For 12 point defects in crystals that contain nitrogen, the maximum shift of a host atom, defect formation energy and maximum gap near the Fermi level were calculated with LDA, using Quantum ESPRESSO 7.5. The results are gathered in the table below.

```
crystal     crystal structure                                               defect  max. shift of a host atom (Å)  defect formation energy (eV)  max. gap near the Fermi level (eV)
GaN               zinc blende                          N vacancy, cell of 31 atoms                          0.060                           4.4                                 2.6
Si2GeN4                P2_1/m                     H interstitial, cell of 29 atoms                          0.688                           2.6                                 2.5
Ge2SiN4                    Pm           Ge vacancy (site 3 of 4), cell of 27 atoms                          0.171                           9.8                                 2.4
ZrSi5N8                   I-4    Zr-on-Si antisite (site 1 of 2), cell of 28 atoms                          0.444                          −0.3                                 2.3
SiGeSnN4               P2_1/m                  Si-on-Ge antisite, cell of 28 atoms                          0.096                          −2.4                                 1.9
Sc2GaIn2N5                R3m                     O interstitial, cell of 31 atoms                          0.576                          −0.3                                 1.7
Ge3N4                  P6_3/m                         Ge vacancy, cell of 27 atoms                          0.200                          10.0                                 1.7
YScInN3                  P3m1                          Y vacancy, cell of 23 atoms                          0.164                           8.9                                 1.5
ScAlInN3                 P3m1  N vacancy (next to 3 Al and 3 In), cell of 23 atoms                          0.142                           3.0                                 0.9
Al2GaInN4               P-42m                     N interstitial, cell of 33 atoms                          0.654                           3.6                                 0.6
GaIn2N3                  P3m1            N vacancy (site 1 of 6), cell of 35 atoms                          0.141                           1.9                                 0.6
Sc2AlN3                 P-3m1                  Al-on-Sc antisite, cell of 24 atoms                          0.081                           1.9                                 0.5
```

If we compare the maximum shift of a host atom with the maximum gap near the Fermi level, no clear pattern appears in this set of crystals. The defect energies are for neutral defects, with atoms taken from or returned to the pure elements.